Each row of the table is one of 17 films with (11-20) faces. The columns hold maximum atomic spin moment and surface energy, and these were computed in VASP 6.6.1 with PBE.

| crystal | crystal structure | film | max. spin moment of an atom (μB) | surface energy (J/m²) |
|---|---|---|---|---|
| Co4Ni2Rh(11-20) | R3m | 6.4 Å | 2.0 | 2.201 |
| Fe3Co2Ni(11-20) | P-3m1 | 8.0 Å | 3.0 | 2.042 |
| Ni2Cu(11-20) | CdI2 type | 6.3 Å | 0.7 | 2.011 |
| CoCu(11-20) | R-3m | 7.5 Å | 1.8 | 1.944 |
| MgNiO2(11-20) | R-3m | 6.0 Å | 1.5 | 1.823 |
| AlCo(11-20) | R-3m | 8.1 Å | 1.2 | 1.806 |
| FePd(11-20) | WC type | 5.4 Å | 3.0 | 1.550 |
| AlCoCu(11-20) | P3m1 | 5.3 Å | 1.5 | 1.456 |
| NiAs2O6(11-20) | P-31m | 9.7 Å | 1.6 | 1.000 |
| La2ScFeO6(11-20) | P-6m2 | 3.8 Å | 2.6 | 0.575 |
| MnCrTe2(11-20) | P-3m1 | 6.3 Å | 3.9 | 0.545 |
| CrTe(11-20) | NiAs type | 6.2 Å | 3.8 | 0.519 |
| MnCuSe2(11-20) | R-3m | 7.4 Å | 4.1 | 0.467 |
| MnCoPb(11-20) | P6_3/mmc | 9.0 Å | 3.6 | 0.412 |
| GdAgS2(11-20) | R3m | 4.4 Å | 6.8 | 0.403 |
| FeCuSeO(11-20) | P3m1 | 3.5 Å | 3.2 | 0.178 |
| FeAuSe2(11-20) | R3m | 4.1 Å | 3.3 | 0.143 |

For the maximum atomic spin moment, the two ends of the range are GdAgS2(11-20) and Ni2Cu(11-20). GdAgS2(11-20) sits at the top with 6.8 μB, and Ni2Cu(11-20) sits at the bottom with 0.7 μB. On the whole, a higher surface energy goes with a smaller maximum atomic spin moment in this table. A few crystals may not follow this.

Not every pair fits. Compare Fe3Co2Ni(11-20) (surface energy 2.042 J/m², maximum atomic spin moment 3.0 μB) with AlCoCu(11-20) (surface energy 1.456 J/m², maximum atomic spin moment 1.5 μB). The surface energy is higher for Fe3Co2Ni(11-20), and yet the maximum atomic spin moment is larger. A further exception comes from Co4Ni2Rh(11-20) and AlCo(11-20). Here Co4Ni2Rh(11-20) has a higher surface energy of 2.201 J/m², while AlCo(11-20) has 1.806 J/m². Even so, the maximum atomic spin moment of Co4Ni2Rh(11-20) is larger: 2.0 μB against 1.2 μB. The 5 crystals that contain nickel have a mean maximum atomic spin moment of 1.8 μB. For the rest, the mean is 3.2 μB.